For 18 crystals that contain potassium, we calculate the density and volume per atom with PBE, running the calculations in VASP 6.6.1, and collect the results in the table below. One column, the mean atomic mass, stands apart: the formula determines it, not the calculations.

| crystal | density (g/cm³) | mean atomic mass (u) | volume per atom (Å³) |
|---|---|---|---|
| KIr3 (Im-3m) | 13.10 | 154 | 19.5 |
| KNd2Sb3 (Immm) | 5.51 | 115 | 34.8 |
| KZr2 (P6/mmm) | 4.29 | 74 | 28.6 |
| K3TbTe2 (R-3m) | 4.15 | 89 | 35.4 |
| KSiSe3 (P4/mbm) | 4.06 | 61 | 24.9 |
| KEuCu3 (cubic perovskite) | 3.65 | 76 | 34.7 |
| KI (rock salt) | 2.97 | 83 | 46.4 |
| KI (P-3m1) | 2.95 | 83 | 46.7 |
| KAg (WC type) | 2.84 | 73 | 42.9 |
| K3ScBr6 (Fm-3m) | 2.77 | 64 | 38.4 |
| KNa2Rh (P4/mmm) | 2.58 | 47 | 30.2 |
| K3Pd (Fm-3m) | 2.40 | 56 | 38.8 |
| K2FeO3 (P6/mmm) | 2.37 | 30 | 21.3 |
| K2Br (I4/mmm) | 1.92 | 53 | 45.5 |
| K2F (P6/mmm) | 1.50 | 32 | 35.9 |
| KC2 (I4/mmm) | 1.47 | 21 | 23.7 |
| K3Sc (I4/mmm) | 1.27 | 41 | 53.1 |
| K6SiSe (Fm-3m) | 1.02 | 43 | 69.7 |

Crystals with a higher mean atomic mass mostly have a higher density as well. Compare KI (P-3m1) with KSiSe3. The mean atomic mass is higher for KI (P-3m1), 83 u against 61 u, and still the density of KI (P-3m1) is lower: 2.95 g/cm³ against 4.06 g/cm³. Why is KI (P-3m1) less dense than KSiSe3 when its atoms are heavier? Its volume per atom of 46.7 Å³ exceeds the 24.9 Å³ of KSiSe3, and since density is mean atomic mass divided by volume per atom, this accounts for it. No crystal here has a density above that of KIr3, 13.10 g/cm³, and none falls below that of K6SiSe, 1.02 g/cm³.